## Crystals of three elements, with bulk modulus and volume per atom

Given below are bulk modulus and volume per atom of 13 crystals of three elements, as calculated with PBEsol using CP2K 2026.2. Mean atomic masses are taken from the formulas, not from the calculations.

| crystal | bulk modulus (GPa) | volume per atom (Å³) | mean atomic mass (u) |
|---|---|---|---|
| BaMgTe4 (P2_1/c) | 31.0 | 36.077 | 112.01 |
| YTlSe2 (R-3m) | 45.0 | 28.126 | 112.81 |
| TaNbSe8 (P422) | 52.7 | 22.544 | 90.56 |
| TiSiO4 (F222) | 81.3 | 16.667 | 23.32 |
| Y4PSe3 (Pm-3m) | 91.0 | 22.898 | 77.94 |
| Sc2Pd2Pb (P4/mbm) | 103.1 | 19.284 | 101.99 |
| LiPd2Sn (Heusler) | 116.0 | 15.863 | 84.62 |
| LiPd2Ge (Heusler) | 136.5 | 13.700 | 73.10 |
| SrGeO3 (cubic perovskite) | 157.2 | 11.436 | 41.65 |
| MgZnO2 (P4/mmm) | 165.5 | 9.797 | 30.42 |
| TaSi2B (P3m1) | 169.1 | 13.678 | 61.98 |
| NbSiP (P4/nmm) | 180.4 | 15.033 | 50.66 |
| MoSiC2 (P3m1) | 223.7 | 11.543 | 37.01 |

The highest bulk modulus is found for MoSiC2 (223.7 GPa), the lowest for BaMgTe4 (31.0 GPa). A larger volume per atom mostly goes with a lower bulk modulus here.

The trend is not followed by NbSiP and SrGeO3. The volume per atom of NbSiP is larger (15.033 Å³, against 11.436 Å³ for SrGeO3), while the bulk modulus of NbSiP, at 180.4 GPa, is higher than the 157.2 GPa of SrGeO3. The tendency is also broken by MoSiC2 and MgZnO2. The volume per atom of MoSiC2 is larger than that of MgZnO2 (11.543 Å³ compared with 9.797 Å³), yet MoSiC2 shows a higher bulk modulus (223.7 GPa compared with 165.5 GPa).